Here we collect 17 films that contain niobium together with their work function and surface energy. Every value was calculated with PBEsol, using the unnamed plane-wave code.

```
crystal,crystal structure,film,work function (eV),surface energy (J/m²)
TaNbP2(100),Imm2,6.6 Å,4.7,2.95
NbW(010),Cmmm,9.0 Å,4.7,2.92
Ta2NbW5(100),I4/mmm,4.5 Å,4.7,3.23
TiNbSi4(010),Amm2,7.0 Å,4.6,2.06
Nb2AlN3(100),C2/m,4.7 Å,4.2,3.05
NbSi2(11-20),P6_422,8.7 Å,4.2,2.27
NbW2Mo3(100),C2/m,9.5 Å,4.2,3.99
TiNbGe4(110),F222,8.6 Å,4.1,2.00
Nb2AlC(10-10),P6_3/mmc,10.7 Å,4.1,3.11
TaNb3N4(100),Imm2,4.4 Å,4.1,2.84
TiNbB2(010),Amm2,4.9 Å,4.0,3.86
Ti4NbRu5(101),P4/m,11.2 Å,3.8,3.05
NbVC2(11-20),P-6m2,7.3 Å,3.7,2.64
NbW2CN2(100),C2,6.1 Å,3.6,3.49
TaNbC(11-20),P3m1,9.3 Å,3.6,3.55
Hf2TiNbC4(010),C2/m,6.4 Å,3.5,3.69
TiNbAlC(11-20),P-6m2,7.6 Å,3.5,2.82
```

The work function and the surface energy do not appear to be related in any clear way here. The surface energy is highest for NbW2Mo3(100), at 3.99 J/m², and lowest for TiNbGe4(110), at 2.00 J/m².